## Computed data for crystals of space group R3m: bulk modulus and minimum optical phonon frequency

All values in the table were calculated with PET-MAD-S 1.6 in UPET and give the bulk modulus and minimum optical phonon frequency of 10 crystals of space group R3m.

```
crystal      bulk modulus (GPa)  min. optical phonon at Γ (cm⁻¹)
Ti3Nb2V2N7               271.06                            87.99
HfTa2NbC4                250.32                            86.53
Zr2Rh2BiSb               135.53                            80.67
CuAgSn                    83.31                            65.98
Al3In2As2P3               68.13                            42.66
CdCu4S5                   81.40                            31.69
AlIn4Sb3P2                51.06                            28.44
MgCd4Te5                  36.87                            16.88
Hg5SeS4                   52.05                            16.35
Cd2Hg5S7                  55.60                            14.07
```

A higher minimum optical phonon frequency mostly goes with a higher bulk modulus. Against this tendency, AlIn4Sb3P2 has a higher minimum optical phonon frequency than Cd2Hg5S7 (28.44 cm⁻¹ and 14.07 cm⁻¹) and still a lower bulk modulus (51.06 GPa and 55.60 GPa). For the 3 crystals that contain sulfur, the mean minimum optical phonon frequency is 20.70 cm⁻¹, compared with 58.45 cm⁻¹ for the rest.